Listed below are the density of states near the Fermi level, distance to the site's neighbours and change in volume per atom of 11 point defects in crystals that contain titanium, each computed at the HSE06 level with the unnamed plane-wave code.

```
crystal,crystal structure,defect,DOS within 0.4 eV of the Fermi level (states/eV per atom),mean distance to neighbours (Å),change in volume (%)
TiAl3,I4/mmm,4.17% In,0.292,2.8721,1.503
Ti10Si3Ge3,P-62m,"Al-doped, cell of 32 atoms",0.423,2.7554,0.804
TiAl,P4/mmm,"Cd-doped, cell of 32 atoms",0.602,2.8902,0.919
Ti,hcp,5.56% Sr,0.730,3.0582,5.415
TiPt3,P6_3/mmc,2.78% Au,0.271,2.7952,0.328
Ti2Pd,I4/mmm,20% Pt,0.489,2.7282,-0.176
Ti2AlC,P6_3/mmc,"Hf-doped, cell of 32 atoms",0.267,2.2031,1.405
Ti2SbP,P6_3/mmc,25% Cd,0.402,3.0225,0.938
Ti2MoSi2,P4/mbm,"Cr-doped, cell of 30 atoms",0.324,2.5049,-0.741
TiS,WC type,"Zr-doped, cell of 36 atoms",0.127,2.5262,1.341
Ti3Au,Pm-3n,"Cd-doped, cell of 64 atoms",0.615,2.8841,0.432
```

In most cases, a larger distance to the site's neighbours was accompanied by a higher density of states near the Fermi level. The trend was broken by TiAl3 with 4.17% In and Ti2Pd with 20% Pt: although the distance to the site's neighbours was larger for TiAl3 with 4.17% In (2.8721 Å) than for Ti2Pd with 20% Pt (2.7282 Å), the density of states near the Fermi level of TiAl3 with 4.17% In was lower, at 0.292 states/eV per atom against 0.489 states/eV per atom.